Crystals that contain nitrogen and their calculated formation energy and volume per atom

For this part of the work we calculated the formation energy and volume per atom of 15 crystals that contain nitrogen, using SevenNet-l3i5+D3(BJ) as implemented in SevenNet, and the results are collected in the table below.

| crystal | structure | formation energy (eV/atom) | volume per atom (Å³) |
|---|---|---|---|
| SiC2N4 | Pm | 0.1362 | 7.39 |
| SnH4N2F2 | C2/m | -1.0636 | 9.50 |
| YScAl3N5 | Imm2 | -1.4032 | 10.29 |
| Sc2AlN3 | I4/mmm | -1.7629 | 10.40 |
| YSc2Al2N5 | Immm | -1.5493 | 10.98 |
| Si2GeSn3N8 | Cm | -0.2335 | 11.18 |
| Sc5InN6 | P2/m | -1.7327 | 11.47 |
| SiH22C16Br6N2F2 | P-1 | -0.3531 | 11.52 |
| Sc4InN5 | I4/mmm | -1.6516 | 11.55 |
| Ge3Sn3N8 | Imm2 | -0.0029 | 11.77 |
| ScAlN2 | P3m1 | -1.5579 | 12.28 |
| Y3AlN4 | R-3m | -1.5878 | 12.95 |
| NbNO | C2/m | -1.6058 | 13.86 |
| GaIn2N3 | Cm | -0.1790 | 14.29 |
| In7As3P3N | Imm2 | -0.0996 | 24.92 |

- The largest volume per atom in the table belongs to In7As3P3N (24.92 Å³), and the smallest to SiC2N4 (7.39 Å³).
- No consistent trend links the formation energy to the volume per atom across these crystals.
- The formation energy of SiH22C16Br6N2F2 and of Sc4InN5 differs clearly (-0.3531 eV/atom and -1.6516 eV/atom) even though their volume per atom is nearly identical (11.52 Å³ and 11.55 Å³).
- On average, the volume per atom is 15.56 Å³ among the 4 crystals that contain indium, compared with 11.10 Å³ among the rest of the table.